# Computed mean nearest-neighbour distance and surface energy for films that contain germanium

This table gives calculated mean nearest-neighbour distance and surface energy for 10 films that contain germanium. The calculations used rigid-ion Morse and were run in LAMMPS.

```
crystal         crystal structure    film  mean nearest-neighbour distance (Å)  surface energy (J/m²)
GeO2(100)                    Pbcn   8.7 Å                               1.8017                   2.82
GeSnO4(010)                P2_1/c   9.8 Å                               1.8268                   2.04
Si3GeO8(100)                 Cmmm   9.1 Å                               1.7348                   1.97
SiGeO4(010)                  Cmmm   9.3 Å                               1.7808                   1.95
TiGeO4(100)                  Cmmm   9.7 Å                               1.8505                   1.90
ZnGeO3(11-20)                 R-3  10.1 Å                               1.8373                   1.89
MgGeO3(001)                  C2/m  17.8 Å                               1.8343                   1.13
SrCoGe2O6(001)               C2/c   7.9 Å                               1.8123                   1.13
CaLi2GeO4(100)              I-42m   5.1 Å                               1.8381                   1.09
Mg2Ge3O8(100)                C2/m  14.6 Å                               1.8649                   0.94
```

Across the table, the mean nearest-neighbour distance is usually smaller where the surface energy is higher. Against this tendency, the mean nearest-neighbour distance of TiGeO4(100) is larger than that of MgGeO3(001), 1.8505 Å as opposed to 1.8343 Å, even though TiGeO4(100) has the higher surface energy of the two (1.90 J/m² as opposed to 1.13 J/m²). A further exception is GeO2(100), whose surface energy of 2.82 J/m² is higher than the 1.97 J/m² of Si3GeO8(100), yet whose mean nearest-neighbour distance of 1.8017 Å is larger than that of Si3GeO8(100) (1.7348 Å). The highest surface energy belongs to GeO2(100) (2.82 J/m²), the lowest to Mg2Ge3O8(100) (0.94 J/m²).